Here we have 14 elemental crystals, and the table gives their Young's modulus, elastic constant C44 and elastic constant C11 as we calculate them with PBEsol in Quantum ESPRESSO.

```
crystal        Young's modulus (GPa)  C44 (GPa)  C11 (GPa)
Si (diamond)                  151.59       73.6        157
Zr (P6/mmm)                   119.00       32.8        175
Hf (hcp)                      145.62       52.7        190
S (P3_121)                     17.32        7.8          7
Sc (hcp)                       86.36       32.5        107
S (P3_221)                     17.31        7.8          7
Si (Pm-3m)                     71.67        9.8        210
Si (P6_3/mmc)                 149.83       47.3        186
Li (bcc)                       11.65       11.1         15
Ti (P6/mmm)                   163.73       56.3        206
Zr (hcp)                       85.67       22.5        145
Sn (P6_3/mmc)                  57.95       18.5         76
In (I4/mmm)                    12.91       13.4         50
Li (R-3m)                      14.56        5.1         22
```

Elastic constant C44 and Young's modulus tend to move together here: a higher elastic constant C44 usually comes with a higher Young's modulus. Take In and S (P3_121). The elastic constant C44 of In is higher, 13.4 GPa against 7.8 GPa, but its Young's modulus, 12.91 GPa, is lower than that of S (P3_121), 17.32 GPa.

Of all these crystals, Li (R-3m) shows the lowest elastic constant C44 at 5.1 GPa, while Si (diamond) reaches 73.6 GPa, the highest elastic constant C44 here. If we split the table, the 3 crystals that contain silicon average 43.6 GPa in elastic constant C44, while the rest average 23.7 GPa.